**Values of band gaps calculated for crystals that contain indium**

The 11 crystals that contain indium in the table were treated with r2SCAN+D4 in VASP, and their band gaps are given as calculated. Before these calculations, the geometries were relaxed with PBEsol. Unlike the other columns, the mean atomic mass comes from the formula, not from the calculations.

```
crystal             band gap (eV)  mean atomic mass (u)
Cs2LiInI6 (P4/mmm)          0.000                114.90
In2AsN (P3m1)               0.000                 79.64
In2SbN (P-4m2)              0.000                 91.35
La3In4Cl (I4/mcm)           0.000                113.93
AlInSbAs (R3m)              0.000                 84.62
InAs (wurtzite)             0.180                 94.87
GaIn3N4 (P2/m)              0.197                 58.78
GaIn3N4 (P3m1)              0.299                 58.78
In2CuAgS4 (P-4m2)           0.406                 66.16
In2O3 (Ia-3)                1.636                 55.53
AlGa2InO6 (R3)              3.420                 37.72
```

Crystals that contain gallium, 3 in number, average 1.305 eV in band gap, while the remainder average 0.278 eV. Crystals with a larger band gap tend to have a lower mean atomic mass. One departure from this trend concerns InAs and In2AsN. Although the band gap of InAs is larger (0.180 eV versus 0.000 eV), its mean atomic mass is higher (94.87 u versus 79.64 u).